# Table of elastic constant C44, Young's modulus and elastic constant C33 for crystals of space group P4/mmm

For 8 crystals of space group P4/mmm, the elastic constant C44, Young's modulus and elastic constant C33 were calculated with SevenNet-l3i5, using SevenNet, and the results are collected in the following table.

| crystal | C44 (GPa) | Young's modulus (GPa) | C33 (GPa) |
|---|---|---|---|
| LiCuBr2 | 18 | 31 | 40.20 |
| Mg2SnPCl3 | 19 | 69 | 122.91 |
| KRu2BiO6 | 45 | 129 | 277.57 |
| BaSrTa2O6 | 45 | 184 | 345.50 |
| Mn2GaNiN | 33 | 159 | 180.41 |
| Sr5AlHg4 | 17 | 37 | 43.98 |
| Sr6SiGeO2 | 21 | 58 | 74.13 |
| BaCaNb2O6 | 36 | 166 | 321.32 |

A tendency can be seen in the table: a higher elastic constant C33 mostly comes with a higher Young's modulus. Compare KRu2BiO6 with Mn2GaNiN. The elastic constant C33 is higher for KRu2BiO6 (277.57 GPa, against 180.41 GPa), while the Young's modulus of KRu2BiO6 is lower (129 GPa, against 159 GPa). The highest elastic constant C33 is found for BaSrTa2O6 and the lowest for LiCuBr2.